### Computed bulk modulus, band gap, shear modulus and maximum zone-centre phonon frequency without LO shift of selected crystals of 5 elements

We calculated the bulk modulus, band gap, shear modulus and maximum zone-centre phonon frequency without LO shift of 6 crystals of 5 elements with PBEsol, using the unnamed plane-wave code. The results are collected in the table.

```
crystal        structure  bulk modulus (GPa)  band gap (eV)  shear modulus (GPa)  max. phonon at Γ, no LO shift (cm⁻¹)
ZrTaNbVC4            R3m              299.83            0.0               204.55                                   687
Ba2Na4SrCaBi4       C2/m               26.86            0.0                18.41                                   214
ZnCu2SiSeS3           Cm               86.89            1.0                35.38                                   484
Na2H6SeSO10           P1               25.07            4.0                12.05                                  3406
BaSrHfTiO6      P4_2/mmc              175.88            2.4               109.71                                   849
BaSrTiNbO6         F-43m              183.15            0.0               105.07                                   759
```

The 3 crystals that contain oxygen have a mean band gap of 2.1 eV. For the others, the mean is 0.3 eV. Crystals with a larger band gap mostly have a higher maximum zone-centre phonon frequency without LO shift as well. The tendency does not hold for ZnCu2SiSeS3 and BaSrTiNbO6. With 1.0 eV against 0.0 eV, ZnCu2SiSeS3 has the larger band gap, but with 484 cm⁻¹ against 759 cm⁻¹, its maximum zone-centre phonon frequency without LO shift is lower.

It should be remembered that not all of these crystals need be makeable. The calculations do not decide this, and some exist only on paper.